Results for crystals of three elements: maximum zone-centre phonon frequency without LO shift, formation energy and minimum optical phonon frequency

Below you will find maximum zone-centre phonon frequency without LO shift, formation energy and minimum optical phonon frequency of 6 crystals of three elements. The numbers come from RPBE+D3 calculations run in VASP.

| crystal | max. phonon at Γ, no LO shift (cm⁻¹) | formation energy (eV/atom) | min. optical phonon at Γ (cm⁻¹) |
|---|---|---|---|
| InB3Sb4 (P-43m) | 507 | 0.49 | 69 |
| B2SbAs (P-4m2) | 664 | 0.21 | 153 |
| In2SbAs (P-4m2) | 189 | −0.17 | 41 |
| Ga2SbAs (P-4m2) | 228 | −0.24 | 58 |
| Al2SbAs (P-4m2) | 357 | −0.29 | 78 |
| Al4SbAs3 (P3m1) | 375 | −0.37 | 46 |

The highest maximum zone-centre phonon frequency without LO shift in the table belongs to B2SbAs, at 664 cm⁻¹, and the lowest to In2SbAs, at 189 cm⁻¹. In most cases a higher maximum zone-centre phonon frequency without LO shift goes along with a higher minimum optical phonon frequency. InB3Sb4 and Al2SbAs are a case where it does not hold. InB3Sb4 has 507 cm⁻¹ for maximum zone-centre phonon frequency without LO shift and Al2SbAs has 357 cm⁻¹, yet the minimum optical phonon frequency of InB3Sb4 is lower, at 69 cm⁻¹ against 78 cm⁻¹. Moving down the group along B2SbAs 664 cm⁻¹, Al2SbAs 357 cm⁻¹, Ga2SbAs 228 cm⁻¹, In2SbAs 189 cm⁻¹, each step gives a smaller value for the maximum zone-centre phonon frequency without LO shift.